Calculated Fermi velocity and density of states near the Fermi level for crystals of three elements

The values in the following table are the Fermi velocity and density of states near the Fermi level of 10 crystals of three elements. I obtained them from PBEsol+D3 calculations carried out in GPAW 26.7.0. The structures used here had been relaxed beforehand with PBE, not with the method of the calculations themselves.

```
crystal,mean Fermi velocity (×10⁵ m/s),DOS within 0.2 eV of the Fermi level (states/eV per atom)
LaHgTe2 (R-3m),3.3,0.7
AlInBi2 (Pmmm),9.7,0.4
InAlSb2 (Pmm2),9.5,0.4
GePb2C (P3m1),4.0,0.4
Zn2PbBi (Pm),9.4,0.4
InCuO2 (P4mm),5.0,0.4
Cu2NF (P-4m2),3.5,0.3
GeSn2C (P3m1),4.0,0.2
InAgO2 (P4/mmm),8.6,0.2
Cd2AsCl (R-3m),5.8,0.2
```

Sorting the crystals by density of states near the Fermi level brings no clear order into their Fermi velocity. The Fermi velocity ranges from 3.3 ×10⁵ m/s for LaHgTe2 to 9.7 ×10⁵ m/s for AlInBi2.